## Change in volume per atom and maximum atomic spin moment of point defects in crystals that contain niobium

For 6 point defects in crystals that contain niobium, the change in volume per atom and maximum atomic spin moment were calculated with PBEsol. The calculations were run in VASP 6.6.1, and the results are collected in the table.

```
crystal,crystal structure,defect,change in volume (%),max. spin moment of an atom (μB)
LiNbO3,R3c,12.5% K,4.0,0.6
Rb3NbO8,I-42m,"N-doped, cell of 24 atoms",1.1,0.4
Li3NbS4,P-43m,6.25% As,0.8,0.3
LiNbF6,R-3,"Mo-doped, cell of 32 atoms",-0.1,0.8
Nb2Cr2CN,P4mm,"Fe-doped, cell of 24 atoms",-0.2,1.2
LaNbO4,I4_1/a,25% Ce,-0.8,0.9
```

A tendency can be seen for the change in volume per atom to be smaller in crystals whose maximum atomic spin moment is larger. This does not hold for every pair. LiNbO3 with 12.5% K has a larger maximum atomic spin moment than Li3NbS4 with 6.25% As (0.6 μB against 0.3 μB), but a larger change in volume per atom (4.0 % against 0.8 %). Among the listed crystals, the change in volume per atom is largest for LiNbO3 with 12.5% K, at 4.0 %, and smallest for LaNbO4 with 25% Ce, at −0.8 %.